For 8 crystals of three elements, the density, volume per atom, formation energy and Fermi velocity were calculated in VASP 6.6.1 at the PBEsol level and are listed in the table.

\begin{tabular}{lrrrrr}
\hline
crystal & structure & density (g/cm³) & volume per atom (Å³) & formation energy (eV/atom) & mean Fermi velocity (×10⁵ m/s) \\
\hline
EuGeP2 & P3m1 & 4.52 & 26.320 & -0.235 & 1.45 \\
SrSiSb2 & P3m1 & 4.53 & 32.890 & 0.053 & 2.65 \\
TiAlAg & I4mm & 6.35 & 15.927 & -0.238 & 3.77 \\
TiGa2Ag & P4/mmm & 7.87 & 15.563 & -0.332 & 4.86 \\
Fe2CoPd & P-6m2 & 9.53 & 12.065 & 0.122 & 2.43 \\
WMoN2 & P4/mmm & 12.81 & 9.971 & -0.090 & 5.79 \\
Zn2AuRe & P4/mmm & 14.60 & 14.614 & 0.107 & 4.47 \\
CuAgPt2 & Heusler & 16.00 & 14.572 & 0.112 & 3.01 \\
\hline
\end{tabular}

SrSiSb2 has the largest volume per atom, at 32.890 Å³. WMoN2 has the smallest, at 9.971 Å³. Sorting by volume per atom roughly reverses the order by density: a larger volume per atom mostly goes with a lower density.

Zn2AuRe goes against this tendency. Its volume per atom is larger than that of Fe2CoPd (14.614 Å³ against 12.065 Å³), yet its density is higher (14.60 g/cm³ against 9.53 g/cm³). Mean atomic mass explains why Zn2AuRe is denser than Fe2CoPd. It is 128.49 u for Zn2AuRe and 69.26 u for Fe2CoPd, a large enough gap to offset the larger volume per atom of Zn2AuRe.